Computed maximum gap near the Fermi level and maximum shift of a host atom for point defects in crystals that contain tellurium

For 8 point defects in crystals that contain tellurium, we calculated the maximum gap near the Fermi level and maximum shift of a host atom with PBE in VASP, and the results are collected in the table below.

```
crystal,crystal structure,defect,max. gap near the Fermi level (eV),max. shift of a host atom (Å)
Cs2Te3,Cmc2_1,"Te vacancy (5-fold site), cell of 29 atoms",0.44,0.94
Zn3Te2Se,P3m1,"Se interstitial, cell of 25 atoms",0.80,1.39
MgCd2Te2Se,P3m1,"Mg vacancy, cell of 23 atoms",1.10,0.30
Cd2TeSe,P3m1,"Te vacancy, +1.5% biaxial strain in the (0001) plane, cell of 35 atoms",0.61,0.78
Pb2TeSe,R-3m,"Te-on-Se antisite, cell of 32 atoms",0.58,0.10
Pb4TeSeS2,P2/m,"Te-on-S antisite (site 1 of 2), cell of 32 atoms",0.24,0.16
WTeS,–,"S-on-Te antisite, sheet, cell of 36 atoms",1.16,0.12
ZnCd2TeSe2,P3m1,"Se vacancy (next to 3 Cd and 1 Zn), cell of 23 atoms",1.02,1.09
```

In the present data, maximum shift of a host atom and maximum gap near the Fermi level vary largely independently of each other. The Se interstitial in Zn3Te2Se shows the largest maximum shift of a host atom in the set, 1.39 Å, and the Te-on-Se antisite in Pb2TeSe the smallest, 0.10 Å.